Crystals that contain germanium: mean nearest-neighbour distance, minimum direct gap and density

The table lists 14 crystals that contain germanium with their mean nearest-neighbour distance, minimum direct gap and density, calculated with optB88-vdW in VASP 6.6.1. The column of mean atomic mass was obtained from the formula alone.

```
crystal,structure,mean atomic mass (u),mean nearest-neighbour distance (Å),minimum direct gap (eV),density (g/cm³)
GeBi2Te4,R-3m,143.0,3.070,0.6,7.11
GeSb2Te4,R-3m,118.1,3.030,0.3,6.13
GeTe,R3m,100.1,2.856,0.8,5.84
Si3Ge5,P-43m,55.9,2.446,0.5,4.09
Ru4Si3Ge,R3,70.1,2.415,0.3,8.42
Si3Ge2,R-3m,45.9,2.400,0.9,3.49
SiGe,Cm,50.4,2.397,1.1,3.82
Si3Ge,P2/m,39.2,2.380,0.7,3.06
Si3Ge,R3m,39.2,2.379,1.1,3.08
GeC,zinc blende,42.3,2.009,2.9,5.63
Hf3GeO8,P-43m,61.3,1.966,4.4,9.50
MgGeO3,Cmcm,29.0,1.959,2.5,5.09
SiGeO4,I-4,27.5,1.661,4.6,3.02
GeC5,P3m1,22.1,1.601,2.4,4.65
```

A tendency is seen for the minimum direct gap to be smaller in crystals whose mean nearest-neighbour distance is larger. Against the tendency, the minimum direct gap of Hf3GeO8 is larger than that of GeC5 (4.4 eV against 2.4 eV), although Hf3GeO8 has the larger mean nearest-neighbour distance (1.966 Å against 1.601 Å). For Hf3GeO8 and MgGeO3, the mean nearest-neighbour distances nearly coincide at 1.966 Å and 1.959 Å, whereas the minimum direct gap is 4.4 eV for Hf3GeO8 and 2.5 eV for MgGeO3. The 3 crystals that contain oxygen have a mean minimum direct gap of 3.8 eV, the others one of 1.1 eV.